# Electron affinity, ionisation energy and minimum direct gap of films with (11-20) faces that contain arsenic, calculated values

The following table holds 18 films with (11-20) faces that contain arsenic together with their electron affinity, ionisation energy and minimum direct gap, all calculated by me with HSE06@PBE in GPAW 26.7.0. The structures used here had already been relaxed with PBEsol.

| crystal | crystal structure | film | electron affinity (eV) | ionisation energy (eV) | minimum direct gap (eV) |
|---|---|---|---|---|---|
| KMgAs(11-20) | P6_3mc | 8.9 Å | 1.9 | 3.085 | 1.270 |
| Tl3AsSe3(11-20) | R3m | 14.7 Å | 3.6 | 4.954 | 1.334 |
| Al2BAs3(11-20) | P3m1 | 9.5 Å | 4.2 | 5.353 | 1.357 |
| KSr2AsI2(11-20) | P-6m2 | 9.0 Å | 2.2 | 3.542 | 1.402 |
| AlIn2As3(11-20) | P3m1 | 8.4 Å | 3.7 | 5.433 | 1.745 |
| GaInAsP(11-20) | – | 8 Å, As at the surface | 3.5 | 5.558 | 2.086 |
| GaAlAs2(11-20) | – | 8 Å, As at the surface | 3.9 | 5.537 | 2.150 |
| Al3AsP2(11-20) | P3m1 | 7.8 Å | 4.1 | 6.052 | 2.165 |
| Al2GaAsP2(11-20) | P3m1 | 7.8 Å | 4.0 | 5.899 | 2.170 |
| Mg2AsI(11-20) | R3m | 8.8 Å | 3.5 | 5.568 | 2.191 |
| AlGaAsP(11-20) | – | 8 Å, As at the surface | 3.9 | 5.640 | 2.224 |
| AlGaSbAs(11-20) | P3m1 | 4.2 Å | 3.5 | 5.713 | 2.233 |
| Al2AsP(11-20) | R3m | 7.9 Å | 4.1 | 5.963 | 2.289 |
| Ga2AsP(11-20) | R3m | 7.8 Å | 3.8 | 5.502 | 2.301 |
| In3AsP2(11-20) | P3m1 | 4.2 Å | 3.3 | 5.638 | 2.391 |
| Al2GaAs3(11-20) | P3m1 | 4.0 Å | 3.4 | 5.887 | 2.602 |
| AlInAsP(11-20) | P3m1 | 4.1 Å | 3.4 | 6.027 | 2.696 |
| Zn2AsI(11-20) | P3m1 | 4.2 Å | 2.8 | 6.213 | 3.681 |

- The ionisation energy ranges from 3.085 eV for KMgAs(11-20) up to 6.213 eV for Zn2AsI(11-20).
- In most cases, the crystal with the larger minimum direct gap also has the higher ionisation energy.
- One counterexample is In3AsP2(11-20) compared with Al3AsP2(11-20). Its minimum direct gap is larger (2.391 eV versus 2.165 eV), while its ionisation energy is lower (5.638 eV versus 6.052 eV).
- Of the crystals in the table, 10 contain aluminium. Their mean ionisation energy is 5.750 eV, against 5.008 eV for the remaining ones.